**Table: band gap, ionisation energy and electron affinity for films with (11-20) faces**

Below are 14 films with (11-20) faces with their band gap, ionisation energy and electron affinity, as calculated in GPAW with revPBE. We relaxed the structures with PBEsol first and then ran the calculations on them.

| crystal | crystal structure | film | band gap (eV) | ionisation energy (eV) | electron affinity (eV) |
|---|---|---|---|---|---|
| MgCd2AsP(11-20) | P3m1 | 8.4 Å | 0.22 | 4.35 | 4.1 |
| Mg2ZnS3(11-20) | P-3m1 | 9.1 Å | 1.16 | 4.90 | 3.7 |
| VInC2(11-20) | R3m | 10.2 Å | 0.33 | 3.99 | 3.7 |
| In3SbP2(11-20) | P3m1 | 8.6 Å | 1.16 | 4.74 | 3.6 |
| Al2GaP3(11-20) | P3m1 | 3.9 Å | 2.19 | 5.70 | 3.5 |
| MgZnO2(11-20) | P3m1 | 8.2 Å | 2.21 | 5.62 | 3.4 |
| Zn2PI(11-20) | R3m | 8.1 Å | 2.06 | 5.31 | 3.2 |
| ZnCdTeSe(11-20) | P3m1 | 4.3 Å | 2.76 | 5.59 | 2.8 |
| AlN(11-20) | wurtzite | 6.2 Å | 2.90 | 5.72 | 2.8 |
| Pb2SeS(11-20) | R-3m | 4.3 Å | 1.69 | 4.49 | 2.8 |
| BN(11-20) | wurtzite | 7.6 Å | 4.03 | 6.50 | 2.5 |
| CsRbSnF6(11-20) | P3m1 | 6.2 Å | 5.26 | 7.47 | 2.2 |
| YCuO2(11-20) | R-3m | 5.3 Å | 1.64 | 3.28 | 1.6 |
| Y2H2C(11-20) | P-3m1 | 3.6 Å | 0.94 | 2.42 | 1.5 |

There is a rough trend that the ionisation energy is higher where the band gap is larger. The trend breaks for ZnCdTeSe(11-20) and Al2GaP3(11-20). ZnCdTeSe(11-20) has a band gap of 2.76 eV and Al2GaP3(11-20) one of 2.19 eV, yet the ionisation energy is 5.59 eV for ZnCdTeSe(11-20) and 5.70 eV for Al2GaP3(11-20), so lower for ZnCdTeSe(11-20). We see this again for Pb2SeS(11-20) compared with Mg2ZnS3(11-20): the band gap is 1.69 eV for Pb2SeS(11-20) and 1.16 eV for Mg2ZnS3(11-20), so Pb2SeS(11-20) has the larger band gap, but the ionisation energy of Pb2SeS(11-20) is lower at 4.49 eV versus 4.90 eV.